**Table of mean nearest-neighbour distance, ionisation energy and band gap for films with (110) faces**

For 9 films with (110) faces, the mean nearest-neighbour distance, ionisation energy and band gap were calculated with LDA, using GPAW. The table collects the results.

```
crystal          crystal structure                   film  mean nearest-neighbour distance (Å)  ionisation energy (eV)  band gap (eV)
ZnGeAs2(110)                 I-42d                  7.9 Å                                 2.38                     5.1            0.3
AlP(110)               zinc blende                  5.8 Å                                 2.33                     5.7            0.3
Zn2Ge2As3P(110)                  –  8 Å, P at the surface                                 2.34                     5.2            0.4
GaCuSe2(110)                 I-42d                  5.9 Å                                 2.34                     5.5            0.5
InCuTe2(110)                 I-42d                  4.3 Å                                 2.53                     5.0            0.9
SnS2(110)                    I-42d                  7.6 Å                                 2.33                     6.4            1.2
AlAs(110)              zinc blende                  4.0 Å                                 2.38                     5.8            1.9
SiO2(110)                      I-4                 18.5 Å                                 1.61                     8.1            3.8
RbKCl2(110)                 P4/mmm                  9.4 Å                                 3.06                     6.3            4.8
```

SnS2(110) and RbKCl2(110) have nearly the same ionisation energy, 6.4 eV and 6.3 eV, but clearly different band gaps: 1.2 eV and 4.8 eV. Crystals with a higher ionisation energy mostly have a larger band gap as well. AlP(110) and InCuTe2(110) go against the tendency. With 5.7 eV against 5.0 eV, the ionisation energy of AlP(110) is higher, while its band gap, 0.3 eV, is smaller than that of InCuTe2(110), 0.9 eV.